### Calculated band gaps of crystals of space group P1

For 9 crystals of space group P1, the table gives the band gaps as calculated with PBE in VASP. Unlike the other columns, the mean atomic mass needs no calculation. The formula gives it.

\begin{tabular}{lrr}
\hline
crystal & mean atomic mass (u) & band gap (eV) \\
\hline
Sc5Al11N16 & 23.3 & 3.4 \\
WC & 97.9 & 0.0 \\
H & 1.0 & 8.1 \\
Sb & 121.8 & 0.0 \\
CuAuPdRhGe & 108.5 & 0.0 \\
RbH2 & 29.2 & 3.2 \\
Al2O3 & 20.4 & 3.3 \\
Sc3In5N4O4 & 51.8 & 1.2 \\
Nb3MoS8 & 52.6 & 0.0 \\
\hline
\end{tabular}

A rough rule holds in this set. A higher mean atomic mass tends to come with a smaller band gap. Treat it as a tendency only. Here is a case that breaks the rule. Sc5Al11N16 has a mean atomic mass of 23.3 u, Al2O3 one of 20.4 u. So the mean atomic mass is higher for Sc5Al11N16. Its band gap is 3.4 eV, though, and that is larger than 3.3 eV for Al2O3.